The table below lists elastic constant C11, bulk modulus and maximum zone-centre phonon frequency without LO shift for 12 crystals that contain niobium, all calculated with PBEsol in VASP.

```json
[
  {"crystal": "YNbPd", "structure": "I4mm", "C11 (GPa)": 126, "bulk modulus (GPa)": 89.5, "max. phonon at Γ, no LO shift (cm⁻¹)": 200.81},
  {"crystal": "NbCo2Ir", "structure": "P4/mmm", "C11 (GPa)": 448, "bulk modulus (GPa)": 288.6, "max. phonon at Γ, no LO shift (cm⁻¹)": 240.96},
  {"crystal": "NbAlCuPt", "structure": "F-43m", "C11 (GPa)": 207, "bulk modulus (GPa)": 194.7, "max. phonon at Γ, no LO shift (cm⁻¹)": 258.12},
  {"crystal": "TaNbCo6", "structure": "P4/mmm", "C11 (GPa)": 407, "bulk modulus (GPa)": 268.4, "max. phonon at Γ, no LO shift (cm⁻¹)": 268.64},
  {"crystal": "NbAl2Ru3", "structure": "P-3m1", "C11 (GPa)": 401, "bulk modulus (GPa)": 239.3, "max. phonon at Γ, no LO shift (cm⁻¹)": 332.09},
  {"crystal": "NbMnAlCo", "structure": "F-43m", "C11 (GPa)": 377, "bulk modulus (GPa)": 218.6, "max. phonon at Γ, no LO shift (cm⁻¹)": 336.56},
  {"crystal": "NbCo4Mo", "structure": "F-43m", "C11 (GPa)": 417, "bulk modulus (GPa)": 278.6, "max. phonon at Γ, no LO shift (cm⁻¹)": 391.47},
  {"crystal": "NbMoSi4", "structure": "P4/mmm", "C11 (GPa)": 321, "bulk modulus (GPa)": 200.6, "max. phonon at Γ, no LO shift (cm⁻¹)": 400.87},
  {"crystal": "NbC", "structure": "WC type", "C11 (GPa)": 478, "bulk modulus (GPa)": 287.4, "max. phonon at Γ, no LO shift (cm⁻¹)": 514.18},
  {"crystal": "Nb4Si2CN", "structure": "P-3m1", "C11 (GPa)": 306, "bulk modulus (GPa)": 223.1, "max. phonon at Γ, no LO shift (cm⁻¹)": 621.14},
  {"crystal": "NbW2CN2", "structure": "P-6m2", "C11 (GPa)": 707, "bulk modulus (GPa)": 386.9, "max. phonon at Γ, no LO shift (cm⁻¹)": 702.46},
  {"crystal": "Nb2VCN2", "structure": "I4/mmm", "C11 (GPa)": 563, "bulk modulus (GPa)": 264.5, "max. phonon at Γ, no LO shift (cm⁻¹)": 774.28}
]
```

Crystals with a higher bulk modulus mostly have a higher elastic constant C11 as well, though not in every case. NbCo2Ir goes against this: its bulk modulus is higher than that of Nb2VCN2 (288.6 GPa against 264.5 GPa), yet its elastic constant C11 is lower, 448 GPa against 563 GPa. Mean bulk modulus: 290.5 GPa for the 4 crystals that contain carbon, 222.3 GPa for all the others. The highest bulk modulus in the table belongs to NbW2CN2 at 386.9 GPa, and the lowest to YNbPd at 89.5 GPa.